### Calculated distance to the site's neighbours, change in volume per atom and maximum gap near the Fermi level of hafnium-doped crystals

For 12 hafnium-doped crystals we have calculated the distance to the site's neighbours, change in volume per atom and maximum gap near the Fermi level with r2SCAN, using the unnamed code, and the results are collected in the following table.

<table>
<tr><th>crystal</th><th>crystal structure</th><th>defect</th><th>mean distance to neighbours (Å)</th><th>change in volume (%)</th><th>max. gap near the Fermi level (eV)</th></tr>
<tr><td>ZnCuAgSnSe4</td><td>I-4</td><td>Hf-doped, cell of 32 atoms</td><td>2.5333</td><td>-0.28</td><td>0.40</td></tr>
<tr><td>YScIn2N4</td><td>R-3m</td><td>Hf-doped, cell of 32 atoms</td><td>2.2492</td><td>0.31</td><td>2.26</td></tr>
<tr><td>ZnWO4</td><td>P2/c</td><td>Hf-doped, cell of 24 atoms</td><td>2.0899</td><td>0.93</td><td>3.41</td></tr>
<tr><td>PbTiO3</td><td>P4mm</td><td>Hf-doped, cell of 40 atoms</td><td>2.2511</td><td>-0.69</td><td>2.70</td></tr>
<tr><td>LaLuF6</td><td>P2/m</td><td>Hf-doped, cell of 32 atoms</td><td>2.2168</td><td>-3.55</td><td>6.48</td></tr>
<tr><td>CuInS2</td><td>I-42d</td><td>Hf-doped, cell of 32 atoms</td><td>2.4264</td><td>0.57</td><td>0.57</td></tr>
<tr><td>InGaZnO4</td><td>R3m</td><td>Hf-doped, cell of 49 atoms</td><td>2.1131</td><td>0.74</td><td>1.79</td></tr>
<tr><td>ZrO2</td><td>rutile</td><td>Hf-doped, cell of 24 atoms</td><td>2.0924</td><td>-0.30</td><td>4.17</td></tr>
<tr><td>ThPtSn</td><td>half-Heusler</td><td>Hf-doped, cell of 24 atoms</td><td>2.7523</td><td>-2.27</td><td>0.79</td></tr>
<tr><td>InAs</td><td>zinc blende</td><td>Hf-doped, cell of 54 atoms</td><td>2.6004</td><td>0.61</td><td>0.23</td></tr>
<tr><td>Sr3V2O8</td><td>R-3m</td><td>Hf-doped, cell of 26 atoms</td><td>1.9146</td><td>3.79</td><td>3.60</td></tr>
<tr><td>Y2Si2O7</td><td>C2/m</td><td>Hf-doped, cell of 33 atoms</td><td>2.1773</td><td>-1.59</td><td>4.71</td></tr>
</table>

The maximum gap near the Fermi level spans a range from 0.23 eV for Hf-doped InAs up to 6.48 eV for Hf-doped LaLuF6. The maximum gap near the Fermi level tends to run against the distance to the site's neighbours. Crystals whose distance to the site's neighbours is larger mostly show a smaller maximum gap near the Fermi level, though not in every case. One departure from the rule is found in Hf-doped LaLuF6, whose distance to the site's neighbours of 2.2168 Å is larger than the 2.0899 Å of Hf-doped ZnWO4, while its maximum gap near the Fermi level of 6.48 eV is larger than the 3.41 eV of Hf-doped ZnWO4. Hf-doped PbTiO3 and Hf-doped InGaZnO4 also do not follow the tendency. With 2.2511 Å, the distance to the site's neighbours of Hf-doped PbTiO3 is larger than the 2.1131 Å of Hf-doped InGaZnO4, while the maximum gap near the Fermi level of Hf-doped PbTiO3, 2.70 eV, is larger than that of Hf-doped InGaZnO4, 1.79 eV.